## Maximum gap near the Fermi level and maximum atomic spin moment of point defects in crystals that contain lithium

For each of 8 point defects in crystals that contain lithium, the maximum gap near the Fermi level and maximum atomic spin moment were calculated with LDA, using GPAW, and are entered in the table. These calculations use geometries relaxed earlier with PBE.

| crystal | crystal structure | defect | max. gap near the Fermi level (eV) | max. spin moment of an atom (μB) |
|---|---|---|---|---|
| LiPF6 | R-3 | Ge-doped, +3% biaxial strain in the (0001) plane, cell of 32 atoms | 6.51 | 0.085 |
| Li2TaNbO6 | R3 | Sn-doped, cell of 40 atoms | 3.38 | 0.062 |
| LiF | rock salt | Li vacancy, cell of 31 atoms | 8.61 | 0.064 |
| Na2LiF3 | P-3m1 | Li vacancy, cell of 23 atoms | 6.34 | 0.109 |
| LiH2N | I-4 | Li vacancy (4-fold site), cell of 31 atoms | 2.87 | 0.079 |
| Li6MoGeO8 | P2 | Li vacancy (site 5 of 6), cell of 31 atoms | 2.25 | 0.161 |
| LiMnF3 | P6_322 | Cu interstitial, cell of 31 atoms | 0.81 | 4.454 |
| Li2MnCl4 | I4/mmm | Li-on-Mn antisite, cell of 28 atoms | 1.34 | 4.200 |

In crystals whose maximum atomic spin moment is larger, the maximum gap near the Fermi level is mostly smaller. Ge-doped LiPF6 goes against this: its maximum atomic spin moment is larger than that of Sn-doped Li2TaNbO6 (0.085 μB against 0.062 μB), yet its maximum gap near the Fermi level of 6.51 eV is larger than the 3.38 eV of Sn-doped Li2TaNbO6. Range of maximum atomic spin moment: from 0.062 μB for Sn-doped Li2TaNbO6 up to 4.454 μB for the Cu interstitial in LiMnF3.